### Computed lattice parameter c and formation energy for crystals of space group P6_3/mmc that contain carbon

The table lists 11 crystals of space group P6_3/mmc that contain carbon with their lattice parameter c and formation energy. All values were calculated with PBE in the unnamed plane-wave code.

```
crystal   c (Å)  formation energy (eV/atom)
Ti2AlC   13.739                     -0.7517
Zr2SnC   14.681                     -0.8442
Hf2InC   14.890                     -0.7349
Ta3C2    15.569                     -0.3846
Hf3C2    16.405                     -0.7629
ScAl3C3  16.783                     -0.4091
ScGa3C3  17.327                      0.0641
AlW3C2   18.670                      0.1003
ScIn3C3  18.832                      0.5328
Ta3AlC2  19.259                     -0.6257
ScTl3C3  20.219                      1.0436
```

As a tendency, the formation energy is higher in crystals whose lattice parameter c is larger. An exception to the trend: Ta3AlC2 has a larger lattice parameter c than ScGa3C3 (19.259 Å against 17.327 Å), but a lower formation energy (-0.6257 eV/atom against 0.0641 eV/atom).